This table collects our r2SCAN results for the change in volume per atom, distance to the site's neighbours and density of states near the Fermi level of 9 point defects in crystals that contain nitrogen. We run all calculations in the unnamed plane-wave code.

| crystal | crystal structure | defect | change in volume (%) | mean distance to neighbours (Å) | DOS within 0.4 eV of the Fermi level (states/eV per atom) |
|---|---|---|---|---|---|
| NbN | NiAs type | Al-doped, cell of 36 atoms | −0.8 | 2.1636 | 0.24 |
| Ta4N5 | I4/m | O-doped, cell of 36 atoms | 0.2 | 2.2593 | 0.19 |
| Ta2NbCN2 | Pm | Hf-doped, cell of 36 atoms | 0.7 | 2.2273 | 0.24 |
| Ti3CN2 | P-3m1 | 12.5% B | 1.4 | 2.1555 | 0.30 |
| TiNb3N4 | Imm2 | 25% C | 1.8 | 2.2053 | 0.49 |
| AlGaPN | R3m | Ge-doped, cell of 28 atoms | 2.0 | 2.4900 | 0.10 |
| Ga5AsP2N2 | R3m | O-doped, cell of 30 atoms | 2.2 | 2.3110 | 0.08 |
| Ta3CN2 | Cm | P-doped, cell of 36 atoms | 2.8 | 2.3686 | 0.42 |
| ZrHf2TiN4 | C2/m | S-doped, cell of 32 atoms | 3.1 | 2.4486 | 0.37 |

The distance to the site's neighbours is largest for Ge-doped AlGaPN, at 2.4900 Å, and smallest for Ti3CN2 with 12.5% B, at 2.1555 Å. The distance to the site's neighbours tends to rise with the change in volume per atom: where the change in volume per atom is larger, the distance to the site's neighbours is mostly larger too. Ti3CN2 with 12.5% B and O-doped Ta4N5 go against this tendency: Ti3CN2 with 12.5% B has the larger change in volume per atom (1.4 % against 0.2 %), yet its distance to the site's neighbours is smaller, 2.1555 Å against 2.2593 Å. Likewise, P-doped Ta3CN2 shows the larger change in volume per atom (2.8 %, compared with 2.0 % for Ge-doped AlGaPN), while its distance to the site's neighbours is smaller: 2.3686 Å against 2.4900 Å for Ge-doped AlGaPN. For the remaining crystals the mean distance to the site's neighbours is 2.3388 Å, while for the 3 that contain niobium it is 2.1987 Å.